**Band gaps in a set of crystals of three elements**

Here are 10 crystals of three elements. The columns show band gaps. These are calculated values. The method is r2SCAN, and the program is GPAW. The structures came from an earlier relaxation. That relaxation used PBE. One column is not computed: the mean atomic mass. It is taken from the formula.

```
crystal          band gap (eV)  mean atomic mass (u)
YTaO4 (Pbcn)              3.80                    56
TiAlCu (P3m1)             0.00                    46
Ti3VB4 (Pm)               0.00                    30
GaCuTe2 (I-42d)           0.55                    97
Al5CuIr (P-6m2)           0.00                    56
Al2CuPt (P4mm)            0.00                    78
TlBiSe2 (R-3m)            0.45                   143
YGa2N3 (P-3m1)            1.55                    45
ScCuS2 (P3m1)             1.12                    43
Al4Ni3Pt (R3)             0.00                    60
```

Group the crystals by whether they contain aluminium. The 4 that do average 0.00 eV in band gap. The others average 1.25 eV. In this set, the band gap does not follow the mean atomic mass in any clear way.